The following table contains 6 crystals of four elements. For each, the maximum zone-centre phonon frequency without LO shift, formation energy and shear modulus were computed with PET-MAD-S 1.6 in UPET.

| crystal | structure | max. phonon at Γ, no LO shift (cm⁻¹) | formation energy (eV/atom) | shear modulus (GPa) |
|---|---|---|---|---|
| Ga2InSbAs2 | Imm2 | 253 | -0.3249 | 31.03 |
| Cd3TeSeS | P3m1 | 264 | -0.6900 | 15.51 |
| KSc2AgS4 | P2/m | 347 | -1.7109 | 21.01 |
| VW2Si3Ge3 | Cm | 418 | -0.1187 | 150.47 |
| Ti4Pd3PtSi8 | Pm | 477 | -0.5190 | 52.16 |
| NbMoCN | R3m | 636 | -0.5702 | 88.79 |

As a rule, the crystals whose shear modulus is higher are also those whose formation energy is higher. The tendency is not without exceptions. The tendency does not hold for NbMoCN and Ga2InSbAs2: with 88.79 GPa the shear modulus of NbMoCN is higher than the 31.03 GPa of Ga2InSbAs2, while the formation energy of NbMoCN, -0.5702 eV/atom, is lower than that of Ga2InSbAs2, -0.3249 eV/atom. Of the crystals in the table, VW2Si3Ge3 has the highest formation energy at -0.1187 eV/atom, and KSc2AgS4 the lowest at -1.7109 eV/atom.